For 11 crystals that contain zirconium, the effective electron mass and band gap were calculated with LDA+U using SIESTA, and the results are given below. These calculations were performed on structures that had already been relaxed at the PBE level. The mean atomic mass is not a calculated result but follows directly from the chemical formula.

```
crystal      structure  mean atomic mass (u)  electron mass (mₑ)  band gap (eV)
ZrHf2TiO8         C222                 52.01               0.837            3.1
ZrHfSi2N4O2         P1                 41.39               1.173            2.7
Sr2ZrTiO6         Amm2                 41.03               0.729            2.9
ZrSn3O8             P2                 47.95               0.287            1.8
ZrHfTi2O8         C222                 41.12               0.796            2.5
ZrHf3O8           C222                 62.89               0.602            4.0
ZrHf3O8             P1                 62.89               1.465            3.6
SrCaZr2O6       P4/mmm                 40.61               0.492            3.1
Sr2ZrHfO6         I4/m                 54.09               0.638            3.6
ZrTi3O8           C222                 30.23               0.692            2.5
Ba2ZrTiO6         Amm2                 50.97               0.679            2.9
```

Within this set of crystals, the mean atomic mass cannot be inferred from the effective electron mass, since no clear connection between the two is present. The effective electron mass of ZrTi3O8 is 0.692 mₑ and that of Ba2ZrTiO6 is 0.679 mₑ, so the two are close in this respect. Their mean atomic mass, however, is 30.23 u and 50.97 u respectively. Calculations like these leave open whether all of the crystals can be made, and some of them exist only on paper.